### Calculated change in volume per atom and distance to the site's neighbours of point defects in crystals that contain lead

The table lists 10 point defects in crystals that contain lead with their change in volume per atom and distance to the site's neighbours. All values were calculated with PBEsol in the unnamed code.

| crystal | crystal structure | defect | change in volume (%) | mean distance to neighbours (Å) |
|---|---|---|---|---|
| Ag3AuPb3Sb | Pmm2 | Zn-doped, cell of 32 atoms | -3.9 | 3.3123 |
| Pb2SeS | P4/mmm | 25% I | 5.0 | 3.1836 |
| Sn3Pb3Te4Se2 | C2/m | 16.7% In | -0.5 | 3.0995 |
| PbSbS2Br | C2/m | As-doped, cell of 30 atoms | 0.2 | 2.8114 |
| ZrTi2Pb3O9 | Pm | Sr-doped, cell of 30 atoms | -1.0 | 2.6680 |
| PbO2 | rutile | 12.5% C | 4.3 | 2.2824 |
| Ti3PbO7 | P2_1/m | Ag-doped, cell of 44 atoms | -0.7 | 2.2772 |
| Ag5Pb2O6 | P-31m | Na-doped, cell of 26 atoms | 0.7 | 2.2699 |
| SrHfTiPbO6 | Pmm2 | Zr-doped, cell of 40 atoms | 0.3 | 2.0778 |
| ZrTiPb2O6 | P4mm | V-doped, cell of 40 atoms | -0.5 | 1.6803 |

The change in volume per atom varies without a clear pattern when the crystals are compared by distance to the site's neighbours. Pb2SeS with 25% I has the largest change in volume per atom, with 5.0 %. Zn-doped Ag3AuPb3Sb has the smallest, with -3.9 %.